Here we compare 11 nitrogen-doped crystals that contain boron. For each one the table gives the change in volume per atom and density of states near the Fermi level. The values come from r2SCAN calculations in the unnamed code.

| crystal | crystal structure | defect | change in volume (%) | DOS within 0.4 eV of the Fermi level (states/eV per atom) |
|---|---|---|---|---|
| YB6 | Pm-3m | N-doped, cell of 56 atoms | 0.30 | 0.13 |
| ScNbB2 | Pmn2_1 | N-doped, cell of 32 atoms | −0.74 | 0.46 |
| Ga3BSbP3 | Pmm2 | N-doped, cell of 32 atoms | −1.07 | 0.18 |
| Mo3B | Cmcm | N-doped, cell of 24 atoms | −0.78 | 0.61 |
| ScB2 | P6/mmm | N-doped, cell of 24 atoms | −1.90 | 0.26 |
| AlMoB | Cmcm | N-doped, cell of 30 atoms | 1.39 | 0.24 |
| ThB2C | R-3m | N-doped, cell of 24 atoms | −1.26 | 0.28 |
| B13C2 | R-3m | N-doped, cell of 60 atoms | −0.61 | 0.16 |
| VB2 | P6/mmm | N-doped, cell of 24 atoms | 0.84 | 0.49 |
| Ta3B4 | Immm | N-doped, cell of 35 atoms | 0.79 | 0.26 |
| Ni2B | I4/mcm | N-doped, cell of 24 atoms | 0.62 | 0.63 |

We find no clear link between the change in volume per atom and the density of states near the Fermi level in these crystals. The density of states near the Fermi level of N-doped Ni2B is 0.63 states/eV per atom. This is the highest value here. The lowest value belongs to N-doped YB6, at 0.13 states/eV per atom.